### Results for films that contain tantalum: minimum direct gap and electron affinity

The minimum direct gap and electron affinity of 16 films that contain tantalum were computed with HSE06@PBE. GPAW was used for all runs, and the table shows the results. Before these calculations, the structures had been relaxed with PBEsol.

\begin{tabular}{lrrrr}
\hline
crystal & crystal structure & film & minimum direct gap (eV) & electron affinity (eV) \\
\hline
Ta3In3Te4O8(001) & – & 8 Å, Te at the surface & 1.177 & 4.29 \\
Ta3P3Se2O13(100) & – & 10 Å, Se at the surface & 2.042 & 4.09 \\
Ta3N5(001) & – & 10 Å, Ta at the surface & 2.573 & 3.00 \\
Ta2O5(010) & Cmmm & 13.0 Å & 3.808 & 4.03 \\
LaTaSi2O8(100) & I-4m2 & 3.4 Å & 3.813 & 4.16 \\
TaNO(100) & C2/m & 12.4 Å & 3.938 & 4.04 \\
BaTaSbO6(11-20) & P312 & 5.4 Å & 4.407 & 3.27 \\
TaBiO4(110) & I4\_1/amd & 10.5 Å & 4.577 & 3.86 \\
TaInO4(010) & P2/c & 5.8 Å & 4.714 & 3.82 \\
TaNbO5(010) & P2\_1/m & 3.8 Å & 4.785 & 3.26 \\
YTaO4(100) & P2\_1 & 5.1 Å & 4.821 & 3.21 \\
TaBO4(100) & I4\_1/amd & 9.3 Å & 5.112 & 3.58 \\
TaGaO4(110) & I4\_1/amd & 9.1 Å & 5.125 & 3.74 \\
BaTa2O6(100) & Pbam & 6.1 Å & 5.317 & 2.09 \\
LiTaO3(11-20) & R3c & 5.1 Å & 5.673 & 1.84 \\
TaAlO4(100) & C2/m & 17.4 Å & 5.848 & 3.17 \\
\hline
\end{tabular}

Crystals with a larger electron affinity mostly have a smaller minimum direct gap. TaInO4(010) and Ta3N5(001) break the tendency. With 3.82 eV, TaInO4(010) has a larger electron affinity than Ta3N5(001), which has 3.00 eV. Yet the minimum direct gap of TaInO4(010), 4.714 eV, is larger than that of Ta3N5(001), 2.573 eV. TaAlO4(100) has the largest minimum direct gap in the table, 5.848 eV. Ta3In3Te4O8(001) has the smallest, 1.177 eV.